Below are 6 films that contain sodium. For each, the table gives band gap and ionisation energy, calculated with revTPSS in VASP. All structures come from an earlier relaxation with PBEsol.

| crystal | crystal structure | film | band gap (eV) | ionisation energy (eV) |
|---|---|---|---|---|
| NaClO3(001) | P2_1/m | 6.2 Å | 5.69 | 6.776 |
| NaSi2N3(110) | Cmc2_1 | 9.5 Å | 3.23 | 4.443 |
| Na2Ag5Br7(110) | – | 14 Å, Na at the surface | 1.45 | 4.455 |
| Na3AlP2(001) | Ibam | 6.7 Å | 1.16 | 4.004 |
| Na4HgP2(11-20) | R-3m | 12.4 Å | 0.83 | 3.502 |
| Na3Sb(10-11) | P6_3/mmc | 8.3 Å | 0.48 | 2.714 |

Band gap spans from 0.48 eV for Na3Sb(10-11) to 5.69 eV for NaClO3(001). So NaClO3(001) has the largest band gap and Na3Sb(10-11) the smallest band gap. In most cases, the band gap is larger when the ionisation energy is higher. This is a tendency, not a law. Not every crystal fits. Na2Ag5Br7(110) has a higher ionisation energy than NaSi2N3(110) (4.455 eV against 4.443 eV), but a smaller band gap (1.45 eV against 3.23 eV).